# The gap between filled and empty levels and maximum atomic spin moment of point defects in crystals that contain iodine from calculation

Below are the gap between filled and empty levels and maximum atomic spin moment of 11 point defects in crystals that contain iodine, all calculated with HSEsol using VASP. The geometries come from a prior relaxation carried out with PBE.

<table>
<tr><th>crystal</th><th>crystal structure</th><th>defect</th><th>gap between filled and empty levels (eV)</th><th>max. spin moment of an atom (μB)</th></tr>
<tr><td>Na3ICl2</td><td>P-3m1</td><td>S-doped, +2.4% biaxial strain in the (0001) plane, cell of 24 atoms</td><td>0.0</td><td>0.489</td></tr>
<tr><td>SrI2</td><td>Pnma</td><td>Te-doped, cell of 24 atoms</td><td>1.5</td><td>0.461</td></tr>
<tr><td>LiI</td><td>NiAs type</td><td>Se-doped, cell of 48 atoms</td><td>0.6</td><td>0.399</td></tr>
<tr><td>Zn2PI</td><td>–</td><td>S-doped, sheet, cell of 36 atoms</td><td>1.0</td><td>0.281</td></tr>
<tr><td>CsI3</td><td>Pnma</td><td>4.17% Te</td><td>1.1</td><td>0.248</td></tr>
<tr><td>Li4PbSe2I2</td><td>P4/mmm</td><td>Pb-on-I antisite (4-fold site), cell of 36 atoms</td><td>0.0</td><td>0.220</td></tr>
<tr><td>LiIO3</td><td>P6_3</td><td>F interstitial, cell of 31 atoms</td><td>0.0</td><td>0.121</td></tr>
<tr><td>GeI2</td><td>–</td><td>I vacancy, sheet, cell of 35 atoms</td><td>0.8</td><td>0.097</td></tr>
<tr><td>BaI2</td><td>P-62m</td><td>I vacancy (4-fold site), cell of 26 atoms</td><td>0.6</td><td>0.022</td></tr>
<tr><td>Mg2AsI</td><td>R3m</td><td>As vacancy, cell of 27 atoms</td><td>0.1</td><td>0.018</td></tr>
<tr><td>CsI</td><td>CsCl type</td><td>I vacancy, cell of 31 atoms</td><td>0.4</td><td>0.005</td></tr>
</table>

The gap between filled and empty levels does not follow the maximum atomic spin moment in any clear way here. In this set, S-doped Na3ICl2 has the largest maximum atomic spin moment and the I vacancy in CsI the smallest maximum atomic spin moment, with values of 0.489 μB and 0.005 μB.